This data set lists the density of states near the Fermi level and outward shift of the neighbours of 18 point defects in crystals that contain tantalum, all calculated with PBEsol in the unnamed code.

```
crystal      crystal structure                                               defect  DOS within 0.4 eV of the Fermi level (states/eV per atom)  mean outward shift of neighbours (Å)
TaCr3Ag2S8                R-3m                         Ag vacancy, cell of 27 atoms                                                      0.347                                −0.123
TaNbSi2C4                 P3m1  C vacancy (next to 3 Si and 1 Ta), cell of 31 atoms                                                      0.435                                −0.107
Ba2TaSnO6               P4/mmm                  Ta-on-Sn antisite, cell of 40 atoms                                                      0.172                                −0.074
TiTaSi4                   Amm2                  Si-on-Ti antisite, cell of 30 atoms                                                      0.361                                −0.029
Ta2W2Si7Ge                  Cm           Si vacancy (site 4 of 7), cell of 35 atoms                                                      0.278                                −0.017
TaCo4Ir                  F-43m                         Ta vacancy, cell of 23 atoms                                                      1.289                                −0.012
Ta2Nb2C3                   R3m           C vacancy (next to 6 Ta), cell of 27 atoms                                                      0.423                                 0.006
Ta6NbCu2Ru5                 Pm   Ru-on-Cu antisite (13-fold site), cell of 28 atoms                                                      0.640                                 0.007
Ta2WC3                    Cmcm                          W vacancy, cell of 23 atoms                                                      0.294                                 0.007
TaNb2N3                  P-6m2                  Nb-on-Ta antisite, cell of 24 atoms                                                      0.115                                 0.010
TaWMo2N4                 P-6m2  N vacancy (next to 3 Mo and 3 Ta), cell of 31 atoms                                                      0.387                                 0.017
Ta2NbN3                     P3           Nb vacancy (3-fold site), cell of 35 atoms                                                      0.212                                 0.025
TaAl4Ir5                P4/mmm    Ta-on-Al antisite (site 1 of 2), cell of 40 atoms                                                      0.252                                 0.045
TaWSi4                    Cmmm                   Si-on-W antisite, cell of 36 atoms                                                      0.246                                 0.049
TaWC                      P3m1                          W vacancy, cell of 26 atoms                                                      0.356                                 0.055
TiTa2Nb2N5              I4/mmm  N vacancy (next to 2 Ta and 4 Ti), cell of 49 atoms                                                      0.429                                 0.062
TaSn2                   I4/mcm                  Sn-on-Ta antisite, cell of 24 atoms                                                      0.565                                 0.113
TaSi2C3                   P3m1           Si vacancy (site 2 of 4), cell of 47 atoms                                                      0.238                                 0.312
```

In this table, the outward shift of the neighbours and the density of states near the Fermi level show no clear relation to each other. The density of states near the Fermi level is highest for the Ta vacancy in TaCo4Ir, with 1.289 states/eV per atom, and lowest for the Nb-on-Ta antisite in TaNb2N3, with 0.115 states/eV per atom.